## Minimum direct gap and density of crystals of space group C2/m that contain sulfur

For 11 crystals of space group C2/m that contain sulfur, we calculated the minimum direct gap and density. The calculations used PBE and were carried out in Quantum ESPRESSO 7.5. The mean atomic mass needs no simulation. Each formula determines it.

| crystal | mean atomic mass (u) | minimum direct gap (eV) | density (g/cm³) |
|---|---|---|---|
| Pb4TeS3 | 132 | 0.609 | 7.53 |
| Pb5TeS4 | 129 | 0.591 | 7.50 |
| Pb3SeS2 | 127 | 0.452 | 7.55 |
| Pb5SeS4 | 124 | 0.483 | 7.47 |
| Ge6Te3Se2S | 84 | 0.250 | 5.72 |
| NaLi2Bi3S6 | 71 | 1.481 | 5.23 |
| AgPS3 | 47 | 1.683 | 3.08 |
| Sc2S3 | 37 | 1.545 | 2.89 |
| KPS3 | 33 | 1.865 | 1.90 |
| Mg4ZnS5 | 32 | 2.109 | 3.04 |
| LiPS3 | 27 | 2.100 | 2.01 |

Mg4ZnS5 has the largest minimum direct gap in the table. The smallest belongs to Ge6Te3Se2S. There is a clear tendency here. The minimum direct gap is usually smaller when the mean atomic mass is higher. Pb4TeS3 and Ge6Te3Se2S break the pattern. The mean atomic mass of Pb4TeS3, 132 u, is higher than the 84 u of Ge6Te3Se2S. Even so, its minimum direct gap is larger: 0.609 eV against 0.250 eV. Crystals that contain selenium number 3 here. They have a mean minimum direct gap of 0.395 eV, while the others have one of 1.498 eV.